For 7 crystals of space group Fm-3m, the density, net spin moment per atom and mean nearest-neighbour distance were calculated with VASP 6.6.1 at the PBE level and are given in the table.

| crystal | density (g/cm³) | net moment per atom (μB) | mean nearest-neighbour distance (Å) |
|---|---|---|---|
| Sr2ZnReO6 | 6.7 | 0.1 | 2.129 |
| MnPd6O8 | 7.6 | 0.2 | 2.098 |
| Ba2NiMoO6 | 6.6 | 0.2 | 2.144 |
| HfRuSn2O6 | 7.7 | 0.2 | 2.161 |
| KTl2MoF6 | 5.6 | 0.3 | 2.351 |
| Zr3V | 6.4 | 0.4 | 3.005 |
| FeCo3 | 8.6 | 2.0 | 2.444 |

A larger mean nearest-neighbour distance usually goes together with a larger net spin moment per atom in this table. This does not hold for Sr2ZnReO6 and MnPd6O8: Sr2ZnReO6 has the larger mean nearest-neighbour distance of the two, 2.129 Å compared with 2.098 Å, while its net spin moment per atom of 0.1 μB is smaller than the 0.2 μB of MnPd6O8. Separating the 4 crystals that contain oxygen from the others gives mean net spin moments per atom of 0.2 μB and 0.9 μB, respectively.